**Band gap, density and mean nearest-neighbour distance of crystals of four elements**

The table below lists the band gap, density and mean nearest-neighbour distance of 8 crystals of four elements, calculated with PBEsol+D3 in SIESTA 5.4.2.

| crystal | band gap (eV) | density (g/cm³) | mean nearest-neighbour distance (Å) |
|---|---|---|---|
| Si4GeSnN8 (Pm) | 2.7 | 4.21 | 1.77 |
| SiGe2SnO8 (P-1) | 1.4 | 5.95 | 1.85 |
| AlGaAg2O4 (P-6m2) | 1.0 | 6.87 | 1.99 |
| NaLiMg2F6 (Amm2) | 6.9 | 3.07 | 2.02 |
| CdAg2SnS4 (I-42m) | 0.2 | 5.11 | 2.46 |
| GaInSbP (Ima2) | 0.0 | 5.21 | 2.52 |
| Li2MgZnAs2 (P-4m2) | 1.2 | 3.90 | 2.59 |
| Sr2Au2AsP (P-6m2) | 0.0 | 8.17 | 2.77 |

The highest density belongs to Sr2Au2AsP, and the lowest to NaLiMg2F6. The density mostly falls as the band gap rises.

SiGe2SnO8 does not fit this tendency. Its band gap is larger than that of CdAg2SnS4 (1.4 eV against 0.2 eV), yet its density is higher (5.95 g/cm³ against 5.11 g/cm³). AlGaAg2O4 and GaInSbP are a further exception. AlGaAg2O4 has the larger band gap (1.0 eV against 0.0 eV), yet its density is higher (6.87 g/cm³ against 5.21 g/cm³).

Measured band gaps are usually larger than those calculated with PBEsol+D3. Keep in mind that these calculations say nothing about whether each crystal can be made. Some are known only from calculations.